# Poisson's ratio and Debye temperature of crystals of four elements

Table of Poisson's ratio and Debye temperature for 16 crystals of four elements. The calculations were done in UPET 0.3.1 with PET-OMat-S+D3(BJ).

\begin{tabular}{lrr}
\hline
crystal & Poisson's ratio & elastic Debye temperature (K) \\
\hline
AlGaB2N4 (Cm) & 0.233 & 994.2 \\
Al4SeC2S (I-4) & 0.252 & 600.9 \\
Mg2SiSnN4 (Pc) & 0.293 & 575.9 \\
ScAlIn4N6 (Pm) & 0.261 & 544.2 \\
ScAlInN3 (Cm) & 0.316 & 513.0 \\
AlGaPN (P3m1) & 0.287 & 500.0 \\
GaCuW2O8 (P2) & 0.307 & 445.5 \\
LiAgB2S4 (I-4) & 0.342 & 396.5 \\
Al3In3As2P4 (Cm) & 0.287 & 339.5 \\
Cd2Ge2AsP3 (C2) & 0.284 & 306.6 \\
Mg5TeSeS3 (Imm2) & 0.366 & 266.1 \\
InBAsN (Amm2) & 0.373 & 253.1 \\
In4SbAs2P (P-42m) & 0.295 & 230.2 \\
Mg3Zn3Te2Se4 (Cm) & 0.342 & 223.8 \\
Mg3ZnTeSe3 (P1) & 0.354 & 221.9 \\
Cu2HgSiTe4 (Ama2) & 0.343 & 189.4 \\
\hline
\end{tabular}

The Poisson's ratio runs from 0.233 for AlGaB2N4 up to 0.373 for InBAsN. In most cases the crystal with the higher Poisson's ratio has the lower Debye temperature. Compare ScAlInN3 with Cd2Ge2AsP3: Poisson's ratio is 0.316 and 0.284, Debye temperature is 513.0 K and 306.6 K. So ScAlInN3 has the higher Poisson's ratio but the higher Debye temperature. Splitting the table: the 6 crystals that contain aluminium average 0.273 in Poisson's ratio, the rest 0.330.